Calculated volume per atom and density of crystals of space group P-43m

Using UPET with PET-OMAD-S+D3(BJ), I calculated the volume per atom and density of 9 crystals of space group P-43m, and these are the values.

| crystal | volume per atom (Å³) | density (g/cm³) |
|---|---|---|
| Ga3InAs4 | 23.303 | 5.6 |
| In4Sb3As | 31.804 | 5.9 |
| ZnCd3S4 | 22.581 | 4.9 |
| Cu4BrCl3 | 18.604 | 4.9 |
| AlB3Sb4 | 19.983 | 5.7 |
| Cd4Te3S | 30.544 | 5.9 |
| Be4TeSe3 | 17.559 | 4.7 |
| B4AsN3 | 7.591 | 4.4 |
| Cu4SO | 15.111 | 5.5 |

In4Sb3As has the largest volume per atom in the table (31.804 Å³), and B4AsN3 has the smallest volume per atom (7.591 Å³). Most crystals with a larger volume per atom also have a higher density. One exception is ZnCd3S4: its volume per atom is larger than that of Cu4SO (22.581 Å³ against 15.111 Å³), yet its density is lower (4.9 g/cm³ against 5.5 g/cm³). For reference, the density in g/cm³ equals 1.6605 times the mean atomic mass in u, divided by the volume per atom in Å³.